**Density and volume per atom of crystals of three elements**

The following table collects density and volume per atom for 12 crystals of three elements. These are calculated values, obtained with PBE using VASP. The mean atomic mass in the table is not a result of the calculations. It follows directly from the formula.

| crystal | density (g/cm³) | mean atomic mass (u) | volume per atom (Å³) |
|---|---|---|---|
| Si3SnC4 (R3m) | 4.4 | 31 | 11.898 |
| In3BP4 (P-43m) | 4.5 | 60 | 21.946 |
| CoPdF4 (Cmmm) | 5.1 | 40 | 13.177 |
| Mg2Cu3O5 (C2/m) | 5.3 | 32 | 10.062 |
| Ga8P5N3 (I4/mmm) | 5.4 | 47 | 14.607 |
| CaSn3Se4 (Pm-3m) | 5.4 | 89 | 27.492 |
| TiNbC2 (P4/nmm) | 6.4 | 41 | 10.769 |
| Ti6GaPb (P-6m2) | 6.7 | 71 | 17.549 |
| Nb2CN (Pmm2) | 7.8 | 53 | 11.231 |
| Nb6ZnNi (Pm-3) | 8.4 | 85 | 16.819 |
| CoRh7Ru6 (P3m1) | 12.0 | 99 | 13.734 |
| CoW2B2 (Immm) | 14.4 | 90 | 10.348 |

Crystals with a higher mean atomic mass tend to have a higher density as well. An exception is CaSn3Se4. Its mean atomic mass (89 u) is higher than that of Nb2CN (53 u), while its density (5.4 g/cm³) is lower than that of Nb2CN (7.8 g/cm³).

Density is the mean atomic mass divided by the volume per atom. The atoms of CaSn3Se4 are heavier than those of Nb2CN, but they also take up more room, 27.492 Å³ against 11.231 Å³, and this is why CaSn3Se4 ends up less dense. Among the crystals in the table, CoW2B2 has the highest density (14.4 g/cm³), and Si3SnC4 has the lowest density (4.4 g/cm³). The mean atomic mass is almost the same for CaSn3Se4 and CoW2B2, at 89 u and 90 u. Their densities, 5.4 g/cm³ and 14.4 g/cm³, differ clearly.